# Crystals of space group P4/mbm that contain oxygen: band gap, formation energy, lattice parameter a and density

This table covers 9 crystals of space group P4/mbm that contain oxygen. Its columns give the band gap, formation energy, lattice parameter a and density, computed with PBE using VASP.

```
crystal,band gap (eV),formation energy (eV/atom),a (Å),density (g/cm³)
NbRuPb2O6,0.00,-1.5905,5.71,8.9
SrHfO3,3.70,-3.3964,5.78,7.5
Sr2HfRuO6,0.00,-2.5996,5.66,7.0
Sr2ZrHfO6,3.82,-3.3563,5.80,6.4
Sr2ZrRuO6,0.00,-2.5545,5.68,5.8
Sr2TiRuO6,0.00,-2.4965,5.55,5.7
Sr2ZrTiO6,1.95,-3.2256,5.69,5.2
NaNbO3,1.66,-2.5335,5.54,4.5
LiNbO3,1.76,-2.5112,5.41,4.3
```

In the table, Sr2ZrHfO6 has the largest lattice parameter a. That value is 5.80 Å. At the other end sits LiNbO3, with 5.41 Å. Put the lattice parameter a next to the density. Where the lattice parameter a is larger, the density is mostly higher as well. Compare Sr2ZrHfO6 with NbRuPb2O6. The lattice parameter a is 5.80 Å for Sr2ZrHfO6 and 5.71 Å for NbRuPb2O6. The density is 6.4 g/cm³ for Sr2ZrHfO6 and 8.9 g/cm³ for NbRuPb2O6. So here the trend breaks, since the density of Sr2ZrHfO6 is lower. Here is another exception. Sr2ZrTiO6 has the larger lattice parameter a, 5.69 Å against 5.66 Å for Sr2HfRuO6. Still, its density is lower: 5.2 g/cm³ against 7.0 g/cm³. Go down a group with one element: Sr2TiRuO6 5.55 Å, Sr2ZrRuO6 5.68 Å, Sr2HfRuO6 5.66 Å. The lattice parameter a does not follow one direction along the way.